### Results for films that contain tellurium: minimum direct gap and electron affinity

Calculations with PBEsol in the unnamed plane-wave code gave the minimum direct gap and electron affinity of the 14 films that contain tellurium listed here.

```
crystal             crystal structure                     film  minimum direct gap (eV)  electron affinity (eV)
Zn4TeSe2S(11-20)                 P3m1                    4.0 Å                    2.838                    3.10
MgZn2Cd2Te5(11-20)                R3m                    4.5 Å                    2.285                    3.21
Cd4HgTe4Se(100)                  Imm2                    4.5 Å                    1.800                    3.57
ZnCd4Te4Se(100)                 I-4m2                    4.5 Å                    1.774                    3.58
Sc2Ge2Te4Se(010)                   Cm                    5.8 Å                    1.435                    3.80
CdHgTeSe(11-20)                   R3m                    4.5 Å                    1.477                    3.86
Zn2BeTeSe2(11-20)                P3m1                    6.0 Å                    1.957                    3.95
Sn2PbTe3(001)                       –  10 Å, Sn at the surface                    0.329                    4.00
Zn3Hg2TeS4(11-20)                   –   8 Å, Te at the surface                    1.511                    4.02
GaInTe5(100)                      I-4                    7.9 Å                    1.198                    4.13
ZnHg4Te4Se(11-20)                 R3m                    6.7 Å                    0.847                    4.19
ZnTe(11-20)                    P6_422                   11.4 Å                    0.432                    4.31
ReMoTe2S2(110)                   Imm2                   10.1 Å                    0.309                    4.57
Ag2GeTeS2(010)                   Imm2                    5.9 Å                    0.407                    4.64
```

- The calculated minimum direct gap was largest for Zn4TeSe2S(11-20) (2.838 eV) and smallest for ReMoTe2S2(110) (0.309 eV).
- A larger electron affinity generally went together with a smaller minimum direct gap.
- ZnHg4Te4Se(11-20) was an exception when compared with Sn2PbTe3(001). Its electron affinity was larger, 4.19 eV against 4.00 eV, and yet its minimum direct gap was larger, 0.847 eV against 0.329 eV.